Below are 9 crystals of three elements with their density and minimum direct gap. All values were calculated with PBEsol using Quantum ESPRESSO.

```
crystal   structure  density (g/cm³)  minimum direct gap (eV)
Cd2Sb2O7      Fd-3m              7.0                    0.683
Zn2Cd3S5         Cm              4.7                    1.261
Hf3SnO8       P-4m2              9.8                    2.594
CaZnO2     I4_1/amd              4.9                    3.101
Mg6Te5Se         Cm              3.7                    2.178
AlGa3P4        Pmm2              3.7                    1.489
YScO3          R-3c              4.9                    3.776
Li6MgBr8      Fm-3m              3.7                    4.681
Na3PS4        I-43m              2.3                    2.125
```

Hf3SnO8 has the highest density (9.8 g/cm³), while Na3PS4 has the lowest density (2.3 g/cm³). The data show no evident relation between the minimum direct gap and the density. The mean density is 6.7 g/cm³ over the 4 crystals that contain oxygen and 3.6 g/cm³ over the remainder.